The gap between filled and empty levels and substitution energy of nitrogen-doped crystals that contain germanium

The following table contains the gap between filled and empty levels and substitution energy of 16 nitrogen-doped crystals that contain germanium. These values were obtained by calculation with PBEsol, run in VASP.

| crystal | crystal structure | defect | gap between filled and empty levels (eV) | substitution energy (eV) |
|---|---|---|---|---|
| Zr2HfGeO8 | I-4 | N-doped, cell of 24 atoms | 0.975 | 5.3 |
| TiSiGeSnO8 | Imm2 | N-doped, cell of 36 atoms | 0.935 | 4.5 |
| ZrHfGe2O8 | I-4 | N-doped, cell of 24 atoms | 0.769 | 4.8 |
| SiGeO4 | Cmmm | N-doped, cell of 24 atoms | 0.645 | 4.5 |
| GeSn3O8 | Immm | N-doped, cell of 24 atoms | 0.609 | 4.4 |
| Si3GeO8 | C2/m | N-doped, cell of 36 atoms | 0.598 | 4.5 |
| GeO2 | P4_2/mnm | N-doped, cell of 24 atoms | 0.571 | 4.3 |
| CdGeP2 | I-42d | N-doped, cell of 32 atoms | 0.543 | 0.8 |
| Ca2GeO4 | P2_1/c | N-doped, cell of 28 atoms | 0.451 | 5.3 |
| Si7Ge | Pm | N-doped, cell of 32 atoms | 0.000 | 0.6 |
| Si3GeC4 | P3m1 | N-doped, cell of 32 atoms | 0.000 | -0.3 |
| Si5GeC6 | P3m1 | N-doped, cell of 48 atoms | 0.000 | -0.4 |
| Si3Ge5 | P-43m | N-doped, cell of 32 atoms | 0.000 | 1.7 |
| SiGe | Imm2 | N-doped, −1% biaxial strain in the (001) plane, cell of 32 atoms | 0.000 | 0.2 |
| Si2Ge2SnC | P3m1 | N-doped, cell of 24 atoms | 0.000 | -1.0 |
| GeSiC2 | P-4m2 | N-doped, cell of 32 atoms | 0.000 | -0.5 |

On the whole, where the gap between filled and empty levels was larger, the substitution energy was higher too. One exception was N-doped GeSn3O8, whose gap between filled and empty levels of 0.609 eV was larger than the 0.451 eV of N-doped Ca2GeO4, while its substitution energy, 4.4 eV, was lower than that of N-doped Ca2GeO4, 5.3 eV. Splitting the table gave a mean gap between filled and empty levels of 0.694 eV for the 8 crystals that contain oxygen and of 0.068 eV for the others. The defects carried no charge, and their energies were taken relative to the pure elements with which atoms were exchanged.